This table holds calculated values of the band gaps for 13 crystals of four elements. The calculations were done in VASP 6.6.1 at the r2SCAN0 level. All structures had first been relaxed with PBEsol, and the calculations were then done on those structures. We should keep in mind that the mean atomic mass comes from the formula alone, not from the calculations.

```
crystal             mean atomic mass (u)  band gap (eV)
Na2LiN3O6 (Imm2)                    15.9            5.1
Ca2CdC3N6 (C2/m)                    26.1            5.2
Na2ZnGeO4 (Pmm2)                    31.0            2.4
YScAlN3 (P3m1)                      33.8            2.3
LaY2AlO6 (R3)                       44.0            7.1
NaLaZr2O6 (P4/mmm)                  44.0            5.8
Ba4SiGe3O12 (P1)                    49.4            6.6
NaLaSn2O6 (P4/mmm)                  49.5            4.4
La2ZnSnO6 (R-3)                     55.8            6.0
Ba2ZrSnO6 (Fm-3m)                   58.1            7.2
ZrTiPb2O6 (Pmm2)                    64.9            4.4
ZrTiPb2O6 (P4mm)                    64.9            4.8
Cs4Pb4Br11Cl (Pm)                  113.7            4.7
```

If we compare the mean atomic mass with the band gap, no consistent pattern appears for these crystals. The largest band gap in the table belongs to Ba2ZrSnO6 (7.2 eV). The smallest band gap belongs to YScAlN3 (2.3 eV).